What follows is a table of 10 crystals that contain selenium. The band gap, density and volume per atom given for each were calculated in VASP 6.6.1 with PBE.

```
crystal        structure  band gap (eV)  density (g/cm³)  volume per atom (Å³)
La2Se2S            P-6m2            1.3              4.4                  35.1
RbLiSe      half-Heusler            2.0              2.8                  33.7
ZnCd5Se5S             Cm            0.6              5.2                  28.1
Zn3Cd5Se8             Cm            0.6              5.3                  27.3
MgCd3Se2S2         P-42m            1.2              4.5                  27.1
LaAsSe3           P2_1/m            0.6              5.7                  26.1
InMo3Se3          P6_3/m            0.0              6.6                  23.1
TlNi2Se2          I4/mmm            0.0              7.7                  20.6
Cu2Se3S               Pm            0.0              5.7                  19.2
TiWSeS              P3m1            0.0              9.1                  15.7
```

Crystals with a larger volume per atom tend to have a lower density, though the rule is not without exceptions. One departure from the rule is found in InMo3Se3, whose volume per atom of 23.1 Å³ is larger than the 19.2 Å³ of Cu2Se3S, while its density of 6.6 g/cm³ is higher than the 5.7 g/cm³ of Cu2Se3S. Density is the mean atomic mass divided by the volume per atom. For InMo3Se3 the volume per atom is larger than for Cu2Se3S, but the mean atomic mass is also larger, 91.4 u against 66.0 u, and by enough to make InMo3Se3 the denser crystal. Of all the crystals in the table, La2Se2S has the largest volume per atom, 35.1 Å³, and TiWSeS the smallest, 15.7 Å³.

A word of caution is in order: the calculations do not establish that each of these crystals can be made, and some of them exist only on paper.